**Crystals that contain indium: formation energy, mean nearest-neighbour distance and density**

The table holds calculated formation energy, mean nearest-neighbour distance and density. It covers 8 crystals that contain indium. The calculations used r2SCAN in the unnamed plane-wave code. Whether each crystal can be made remains open. Some appear only on paper.

| crystal | structure | formation energy (eV/atom) | mean nearest-neighbour distance (Å) | density (g/cm³) |
|---|---|---|---|---|
| NaSrIn3P4 | P-43m | −0.43 | 2.6556 | 3.86 |
| Al3InSe4 | Pm-3m | −0.42 | 2.7857 | 4.91 |
| AlIn4Sb3P2 | R3m | −0.25 | 2.6282 | 5.03 |
| AlIn5Sb3As3 | P3m1 | −0.30 | 2.6696 | 5.35 |
| GaIn4As5 | Imm2 | −0.40 | 2.5691 | 5.50 |
| In3Cu5O4 | C2/m | −0.47 | 1.9825 | 6.27 |
| LuTa2InO8 | P2 | −3.07 | 1.9636 | 8.79 |
| InAu2Sn | P-6m2 | −0.22 | 2.8278 | 11.58 |

There is a positive tendency. Where the mean nearest-neighbour distance is larger, the formation energy is mostly higher too. An exception: Al3InSe4 has a larger mean nearest-neighbour distance than AlIn4Sb3P2 (2.7857 Å against 2.6282 Å). Its formation energy is lower all the same (−0.42 eV/atom against −0.25 eV/atom). The formation energy is highest for InAu2Sn, −0.22 eV/atom, and lowest for LuTa2InO8, −3.07 eV/atom.